### Data set on crystals of space group Imm2: band gaps

The table below lists the band gaps of 6 crystals of space group Imm2, as calculated with PBE in Quantum ESPRESSO. The crystal structures used here had previously been relaxed with r2SCAN. The column of mean atomic mass is given for reference and follows from the formula alone.

```
crystal       band gap (eV)  mean atomic mass (u)
YScAlN3                 0.6                 33.81
NaLaZr2O6               3.8                 44.03
AlIn2N3                 0.5                 49.77
HfTi2Nb2C2N3            0.0                 52.61
TiTaNbN3                0.0                 60.62
Hf2TiNb2C2N3            0.0                 65.67
```

An inverse relation between band gap and mean atomic mass is observed: a larger band gap mostly goes with a lower mean atomic mass. Compare NaLaZr2O6 and YScAlN3: the band gap is larger for NaLaZr2O6 (3.8 eV against 0.6 eV), whereas the mean atomic mass of NaLaZr2O6 is higher (44.03 u against 33.81 u). This does not follow the tendency. A mean band gap of 0.0 eV is obtained for the 3 crystals that contain niobium, compared with 1.6 eV for the others.